Table of band gaps for crystals that contain phosphorus

Calculations with G0W0@PBE in VASP supplied the band gaps shown below for 8 crystals that contain phosphorus. Before these calculations, the structures were relaxed with LDA. Unlike the other columns, the mean atomic mass comes from the formula rather than from the calculations.

| crystal | structure | mean atomic mass (u) | band gap (eV) |
|---|---|---|---|
| Ga3PO7 | R3m | 32.01 | 6.1 |
| GaAlP2 | Pmc2_1 | 39.66 | 2.1 |
| AlIn3P4 | P-43m | 61.92 | 2.0 |
| Ga2AsP | P-4m2 | 61.34 | 1.7 |
| GaIn5P6 | Pm | 69.14 | 1.4 |
| GaP | R-3m | 50.35 | 1.3 |
| In2AsP | P-4m2 | 83.88 | 0.8 |
| Al2GaInP4 | Pm | 45.30 | 2.1 |

The band gap ranges from 0.8 eV for In2AsP to 6.1 eV for Ga3PO7. Crystals with a larger band gap tend to have a lower mean atomic mass, although the relation is not strict. Compared with GaP, AlIn3P4 has the larger band gap (2.0 eV against 1.3 eV) and yet the higher mean atomic mass (61.92 u against 50.35 u).